Scope: 8 crystals of space group P3m1. Quantities: volume per atom and formation energy. Method: rev-vdW-DF2, run in VASP. The mean atomic mass is given for reference. It comes from the formula, not from the calculations.

```
crystal	mean atomic mass (u)	volume per atom (Å³)	formation energy (eV/atom)
Nb2W2SeS7	71.4	18.9	-1.02
Y2AlAuTe5	115.5	29.7	-0.77
Mo3SnTe5Se3	106.8	24.6	-0.30
GaIn7WSe7	100.6	27.6	-0.17
GeTeSe	93.1	24.6	-0.03
CdSiPCl	51.7	24.0	0.01
BSbP2	48.6	20.0	0.25
SiSn7C8	59.7	16.0	1.00
```

Most crystals with a larger volume per atom also show a higher mean atomic mass. One exception is CdSiPCl against Nb2W2SeS7: CdSiPCl has the larger volume per atom (24.0 Å³ against 18.9 Å³), yet its mean atomic mass is lower (51.7 u against 71.4 u).